For 10 films with (11-20) faces, the ionisation energy, band gap and electron affinity were calculated with PBEsol+D3(BJ) in SIESTA. The results are given below. Geometries come from a prior relaxation with r2SCAN.

```
crystal            crystal structure              film  ionisation energy (eV)  band gap (eV)  electron affinity (eV)
AlIn2P2N(11-20)                 P3m1             7.7 Å                    5.25          0.968                   4.285
In5Sb2AsP2(11-20)                R3m             8.7 Å                    4.81          0.970                   3.840
Al3GaP2N2(11-20)                P3m1             8.7 Å                    5.01          1.000                   4.006
Ge(11-20)                   P6_3/mmc  10.0 Å, H-capped                    4.36          1.215                   3.141
GaInS3(11-20)                    R3c            12.7 Å                    6.42          1.415                   5.002
Cd4HgS5(11-20)                   R3m             8.3 Å                    5.79          1.611                   4.181
InCdSbS(11-20)                   R3m             4.4 Å                    5.29          2.130                   3.162
ZnSiO3(11-20)                    R3m            11.0 Å                    6.83          2.848                   3.979
KIO3(11-20)                      R3m             6.2 Å                    6.16          3.349                   2.814
MgSiO3(11-20)                    R3c             4.8 Å                    6.23          3.397                   2.831
```

The ionisation energy mostly increases along with the band gap, with some exceptions. The tendency does not hold for Ge(11-20) and AlIn2P2N(11-20). Although Ge(11-20) has a larger band gap (1.215 eV against 0.968 eV), its ionisation energy is lower (4.36 eV against 5.25 eV). The comparison of InCdSbS(11-20) with GaInS3(11-20) gives another exception. Although InCdSbS(11-20) has a larger band gap (2.130 eV versus 1.415 eV), its ionisation energy is lower: 5.29 eV against 6.42 eV for GaInS3(11-20).